For 10 films that contain zinc, the mean nearest-neighbour distance and surface energy were computed with PET-OMat-S using UPET, and the results are given in the table.

```
crystal	crystal structure	film	mean nearest-neighbour distance (Å)	surface energy (J/m²)
ZnAlIr4B4(110)	C2/m	11.3 Å	2.189	1.8
Zn2NiPt(110)	Pmmm	8.6 Å	2.556	1.3
ZnSiN2(11-20)	P3m1	7.6 Å	1.776	1.0
ZnGeP2(110)	I-42d	7.8 Å	2.324	0.7
LiZn(111)	Fd-3m	7.1 Å	2.584	0.7
CaHfZnIr(110)	F-43m	9.4 Å	2.720	0.5
Na6ZnSn2(010)	C2/m	11.0 Å	2.951	0.3
ZnTe(110)	zinc blende	6.6 Å	2.628	0.3
Zn4CdTe4Se(100)	Imm2	8.6 Å	2.583	0.2
MgZnHg3Te5(100)	Imm2	9.1 Å	2.758	0.2
```

Crystals with a higher surface energy generally have a smaller mean nearest-neighbour distance. Against this tendency, the mean nearest-neighbour distance of CaHfZnIr(110) is larger than that of Zn4CdTe4Se(100), 2.720 Å as opposed to 2.583 Å, even though CaHfZnIr(110) has the higher surface energy of the two (0.5 J/m² as opposed to 0.2 J/m²). At 2.951 Å, Na6ZnSn2(010) has the largest mean nearest-neighbour distance in the table, and ZnSiN2(11-20), at 1.776 Å, has the smallest.